## Crystals that contain yttrium and their minimum direct gaps

The table below lists the minimum direct gaps of 11 crystals that contain yttrium, as calculated with PBEsol in PySCF. All calculations start from geometries that had been relaxed with PBE. The column for mean atomic mass follows from the formula of each crystal and does not depend on the calculations.

```
crystal          structure  minimum direct gap (eV)  mean atomic mass (u)
YAlO3     cubic perovskite                      3.4                  32.8
Y2GaN3                P3m1                      0.9                  48.3
YSc2GaN4            P4/mmm                      0.2                  38.1
La2LuYO6              P3m1                      3.6                  63.8
YSc2InN4              Cmmm                      0.7                  43.7
YScAl2O6             P-3m1                      4.0                  28.4
Y2O3                 P-3m1                      4.3                  45.2
YNbO4                P-4m2                      2.0                  41.0
YClO                P4/nmm                      5.1                  46.8
YScInN3               P3m1                      2.0                  48.5
La2YScO6              P3m1                      3.4                  50.8
```

Within this set, the minimum direct gap does not follow the mean atomic mass in any recognizable way. Those 7 crystals in the table that contain oxygen average 3.7 eV in minimum direct gap, while the others average 0.9 eV. The minimum direct gap is largest for YClO, with 5.1 eV, and smallest for YSc2GaN4, with 0.2 eV.